Calculated mean nearest-neighbour distance and surface energy for films that contain strontium

Below are the mean nearest-neighbour distance and surface energy for 8 films that contain strontium, calculated with r2SCAN as implemented in VASP 6.6.1.

```
crystal,crystal structure,film,mean nearest-neighbour distance (Å),surface energy (J/m²)
Sr2PdO3(010),Immm,8.0 Å,2.17,1.2
SrCaTi2O6(100),I-42m,10.8 Å,1.98,1.1
SrBi2O6(11-20),P-31m,11.2 Å,2.12,1.1
SrAlSi(11-20),P-6m2,6.4 Å,2.71,1.0
Sr2AlPd2(100),Fdd2,5.1 Å,2.70,0.9
SrPd2P2(100),I4/mmm,4.2 Å,2.43,0.9
SrSi2(110),I4_1/amd,4.7 Å,2.61,0.7
SrMgSe2(110),P4/mmm,14.8 Å,2.83,0.2
```

As a rough rule in this table, the mean nearest-neighbour distance is smaller for crystals whose surface energy is higher, although not every pair follows it. The trend breaks for SrAlSi(11-20) relative to SrSi2(110), where a higher surface energy (1.0 J/m² rather than 0.7 J/m²) comes with a mean nearest-neighbour distance that is larger, namely 2.71 Å rather than 2.61 Å. Sr2PdO3(010) has the highest surface energy in the table at 1.2 J/m², while SrMgSe2(110) has the lowest at 0.2 J/m².